# Computed ionisation energy and mean nearest-neighbour distance across films that contain vanadium

The table lists ionisation energy and mean nearest-neighbour distance for 17 films that contain vanadium, calculated with PBEsol in Quantum ESPRESSO.

| crystal | crystal structure | film | ionisation energy (eV) | mean nearest-neighbour distance (Å) |
|---|---|---|---|---|
| LaYV2O8(100) | I-4m2 | 7.3 Å | 7.184 | 1.80 |
| V2SO4(010) | – | 12 Å, S at the surface | 6.676 | 1.74 |
| YVO4(100) | I4_1/amd | 3.6 Å | 7.055 | 1.80 |
| VGaS4(110) | Cmcm | 11.3 Å | 4.531 | 2.15 |
| NbVN2(11-20) | P3m1 | 6.1 Å | 4.242 | 1.88 |
| V2O5(010) | Pmmn | 11.7 Å | 6.659 | 1.69 |
| NbVO4(110) | I4_1md | 4.7 Å | 5.078 | 1.85 |
| LiVF4(110) | I4_1/a | 6.9 Å | 4.682 | 1.92 |
| TaVO5(010) | P2_1/m | 3.7 Å | 6.881 | 1.76 |
| VCrO4(110) | Cmcm | 13.8 Å | 4.871 | 1.74 |
| MgV2O6(010) | C2/m | 3.5 Å | 7.426 | 1.72 |
| Ta2VN3(10-11) | P-62m | 4.8 Å | 4.052 | 1.95 |
| V2Pt2SiPb(110) | – | 8 Å, Pb at the surface | 4.473 | 2.47 |
| BiVO4(001) | I4_1/a | 5.8 Å | 7.289 | 1.81 |
| VAlC2(11-20) | P6_3mc | 6.6 Å | 4.622 | 1.87 |
| NaLiV2O6(001) | C2/c | 10.7 Å | 7.440 | 1.78 |
| YVPb2O6(010) | Amm2 | 12.4 Å | 6.185 | 1.97 |

The mean nearest-neighbour distance ranges from 1.69 Å for V2O5(010) to 2.47 Å for V2Pt2SiPb(110). Crystals with a higher ionisation energy tend to have a smaller mean nearest-neighbour distance. Compare BiVO4(001) with VCrO4(110): the ionisation energy of BiVO4(001) is higher at 7.289 eV (against 4.871 eV), but its mean nearest-neighbour distance of 1.81 Å is larger than the 1.74 Å of VCrO4(110).